# Volume per atom and density of crystals of space group I4/mmm

For 11 crystals of space group I4/mmm, this entry gives volume per atom and density as obtained from PBEsol calculations in VASP.

| crystal | volume per atom (Å³) | density (g/cm³) |
|---|---|---|
| TiAl8Co4 | 13.25 | 4.816 |
| Ag3Pt4 | 15.60 | 16.782 |
| Ge5Se4O | 20.05 | 5.756 |
| HfAl8Co4 | 13.41 | 6.002 |
| CaAu2Si2 | 18.52 | 8.790 |
| CaNi2P2 | 13.83 | 5.269 |
| CsRbIBr | 40.03 | 4.409 |
| Ba3Mo2O7 | 14.41 | 6.873 |
| Co3Ru2Si10 | 13.37 | 5.465 |
| Ca4Bi2S | 30.99 | 4.672 |
| InAu3 | 17.89 | 16.379 |

No clear relation between volume per atom and density appears in this table. Dividing the mean atomic mass by the volume per atom gives the density. When the mass is in u and the volume in Å³, the quotient times 1.6605 is the density in g/cm³. Split by whether they contain cobalt, the crystals give mean volumes per atom of 13.34 Å³ for the 3 that do and 21.41 Å³ for the others.